For each of 20 silver-doped crystals, the table lists the distance to the site's neighbours and change in volume per atom. These are computed values, obtained with PET-OMat-S as implemented in UPET.

```
crystal     crystal structure                                                                defect  mean distance to neighbours (Å)  change in volume (%)
Mg4H7F                   Amm2                                            Ag-doped, cell of 24 atoms                             2.02                  2.62
Ba6Ni5O15                 R32                                            Ag-doped, cell of 26 atoms                             2.04                  3.04
SrTiO3                 I4/mcm                                            Ag-doped, cell of 40 atoms                             2.10                  1.65
SrCu2O3                  Cmmm                                            Ag-doped, cell of 36 atoms                             2.12                  1.39
ZnAl2O4                spinel                                            Ag-doped, cell of 56 atoms                             2.15                  1.65
LiTi2O4                spinel                                            Ag-doped, cell of 28 atoms                             2.18                  3.77
HfZn2SnO6                  R3                                            Ag-doped, cell of 40 atoms                             2.22                  1.42
ZnWO4                    P2/c                                            Ag-doped, cell of 24 atoms                             2.26                  3.79
Mg3Zn2O5                 C2/m                                            Ag-doped, cell of 30 atoms                             2.29                  2.12
MgS                 NiAs type                                            Ag-doped, cell of 36 atoms                             2.70                  0.75
KLiSe                  P4/nmm                                            Ag-doped, cell of 48 atoms                             2.76                  0.61
LiZn3CdPt3              P-4m2                                            Ag-doped, cell of 32 atoms                             2.80                  1.23
Li                        bcc                                            Ag-doped, cell of 54 atoms                             2.81                 -1.49
Pt                        fcc                                            Ag-doped, cell of 27 atoms                             2.81                  0.26
Ca2AsCl                  P3m1  Ag-doped, +1.5% biaxial strain in the (0001) plane, cell of 36 atoms                             2.87                  0.25
HfCu2Te3                 C2/m                                            Ag-doped, cell of 24 atoms                             2.87                  1.50
In7Pt3                  Im-3m                                            Ag-doped, cell of 40 atoms                             2.89                 -0.50
GdPtBi           half-Heusler                                            Ag-doped, cell of 24 atoms                             3.00                 -0.11
TiAu                   P4/nmm                                            Ag-doped, cell of 32 atoms                             3.01                  0.02
CaCdAu2               Heusler                                            Ag-doped, cell of 32 atoms                             3.08                  0.11
```

- There is a tendency for the change in volume per atom to be smaller when the distance to the site's neighbours is larger.
- One exception is Ag-doped ZnWO4. Its distance to the site's neighbours is larger than that of Ag-doped SrTiO3 (2.26 Å against 2.10 Å), and still its change in volume per atom, at 3.79 %, is larger than that of Ag-doped SrTiO3, at 1.65 %.
- We also find the tendency broken for Ag-doped Mg3Zn2O5 relative to Ag-doped SrCu2O3. Even though the distance to the site's neighbours of Ag-doped Mg3Zn2O5 is larger (2.29 Å, against 2.12 Å for Ag-doped SrCu2O3), the computed change in volume per atom of Ag-doped Mg3Zn2O5, 2.12 %, is larger than the 1.39 % obtained for Ag-doped SrCu2O3.
- The largest change in volume per atom in the table belongs to Ag-doped ZnWO4, at 3.79 %. The smallest belongs to Ag-doped Li, at -1.49 %.
- Two crystals of nearly equal distance to the site's neighbours, Ag-doped HfZn2SnO6 at 2.22 Å and Ag-doped ZnWO4 at 2.26 Å, have a clearly different change in volume per atom, namely 1.42 % and 3.79 %.